**Calculated lattice parameter b, formation energy and lattice parameter c of crystals of space group Pnna that contain oxygen**

For 6 crystals of space group Pnna that contain oxygen I computed the lattice parameter b, formation energy and lattice parameter c with PBE in the unnamed plane-wave code. The table gives the results.

```
crystal   b (Å)  formation energy (eV/atom)  c (Å)
SbAsO4   11.830                      -1.188   4.89
NbAsO4   11.866                      -2.005   5.09
TaAsO4   11.845                      -2.111   5.07
NbBiO4   11.809                      -2.111   5.08
NbSbO4   11.974                      -2.112   5.05
TaSbO4   11.990                      -2.221   5.02
```

SbAsO4 has the highest formation energy in the table (-1.188 eV/atom), and TaSbO4 has the lowest formation energy (-2.221 eV/atom). As a tendency, the crystals whose formation energy is higher have a smaller lattice parameter b. NbAsO4 and NbBiO4 go against this. NbAsO4 has the higher formation energy of the two (-2.005 eV/atom against -2.111 eV/atom), but its lattice parameter b of 11.866 Å is larger than the 11.809 Å of NbBiO4. The series NbAsO4 -2.005 eV/atom, NbSbO4 -2.112 eV/atom, NbBiO4 -2.111 eV/atom changes a single element down its group, but the formation energy shows no steady trend.